Listed below are the Fermi velocity and lattice parameter a of 12 crystals of space group Fm-3m. All values are calculated, with PW91 as the method and VASP 6.6.1 as the program.

```
crystal  mean Fermi velocity (×10⁵ m/s)   a (Å)
Hf3Sn                               2.1  7.0236
Li3Au                               7.3  6.3086
AlFe3                               2.4  5.7314
Li3Ag                               7.6  6.4651
AlRu3                               2.1  6.0856
YCd3                                7.9  7.1892
GaFe3                               2.5  5.7473
Ti3Sn                               1.8  6.6015
Li3Y                                2.8  7.1931
Ni3Sn                               4.7  5.9418
YSn3                                6.0  7.6551
AlCu3                              11.7  5.8617
```

No clear relation between lattice parameter a and Fermi velocity is apparent in this table. An almost identical lattice parameter a, 7.1892 Å for YCd3 and 7.1931 Å for Li3Y, does not lead to a similar Fermi velocity. The values are 7.9 ×10⁵ m/s and 2.8 ×10⁵ m/s.